Computed Poisson's ratio, density and transverse speed of sound in crystals that contain vanadium

The table below lists the Poisson's ratio, density and transverse speed of sound of 11 crystals that contain vanadium, which I calculated with PET-MAD-S 1.6 in UPET 0.3.1.

| crystal | Poisson's ratio | density (g/cm³) | transverse speed of sound (km/s) |
|---|---|---|---|
| Ti3VB4 (Pm) | 0.1437 | 4.8 | 5.92 |
| Nb2V2CN3 (P3m1) | 0.2099 | 7.2 | 5.36 |
| V4C3 (Cmmm) | 0.2325 | 5.8 | 5.11 |
| VMo3N4 (P2/m) | 0.2462 | 8.4 | 4.55 |
| VMoC2 (R-3m) | 0.2659 | 7.3 | 4.46 |
| TaV3C4 (Pm-3m) | 0.2497 | 8.2 | 4.26 |
| Ti6VW3Si6 (P312) | 0.2496 | 7.4 | 3.76 |
| TaVP2 (Pmm2) | 0.2238 | 8.4 | 3.74 |
| VPdPt (Pmmm) | 0.3070 | 13.7 | 2.57 |
| V2Cd2O7 (C2/m) | 0.3591 | 4.7 | 2.49 |
| V2In4O7 (P-3m1) | 0.3672 | 4.9 | 1.58 |

In this table the transverse speed of sound and the density showed no clear relation. The lowest density belonged to V2Cd2O7 (4.7 g/cm³) and the highest density to VPdPt (13.7 g/cm³).